The values in the table come from PBE calculations in SIESTA 5.4.2 and give the maximum atomic spin moment and gap between filled and empty levels of 11 point defects in crystals that contain carbon. A relaxation with PBEsol provides the crystal structures used here.

| crystal | crystal structure | defect | max. spin moment of an atom (μB) | gap between filled and empty levels (eV) |
|---|---|---|---|---|
| Si2CO6 | C2 | B-doped, cell of 54 atoms | 0.2 | 0.000 |
| TiSiC2 | P3m1 | V-doped, cell of 48 atoms | 0.2 | 0.000 |
| SrHfC3N6 | R3 | Sc-doped, cell of 44 atoms | 0.2 | 0.000 |
| Na2CO3 | C2/m | 12.5% B | 0.3 | 0.064 |
| RbC2N3 | Pbcm | N interstitial, cell of 25 atoms | 0.3 | 0.832 |
| C | Ia-3 | Ga-doped, cell of 32 atoms | 0.3 | 0.000 |
| Ti2Si3C5 | Cm | B-doped, cell of 30 atoms | 0.3 | 0.509 |
| BaCSNCl | P2_1/m | 25% As | 0.5 | 0.633 |
| ScAlTeC | R3m | Sc vacancy, cell of 27 atoms | 0.5 | 0.371 |
| Si5CN8 | I-4 | Si vacancy (site 2 of 2), cell of 55 atoms | 0.5 | 0.302 |
| NaAlH2CO5 | Imma | P-doped, cell of 40 atoms | 0.7 | 0.632 |

The table shows a general tendency for the gap between filled and empty levels to increase along with the maximum atomic spin moment, although not in every case. Compared with the N interstitial in RbC2N3, the Sc vacancy in ScAlTeC has a larger maximum atomic spin moment, 0.5 μB against 0.3 μB, but a gap between filled and empty levels that is smaller, 0.371 eV against 0.832 eV.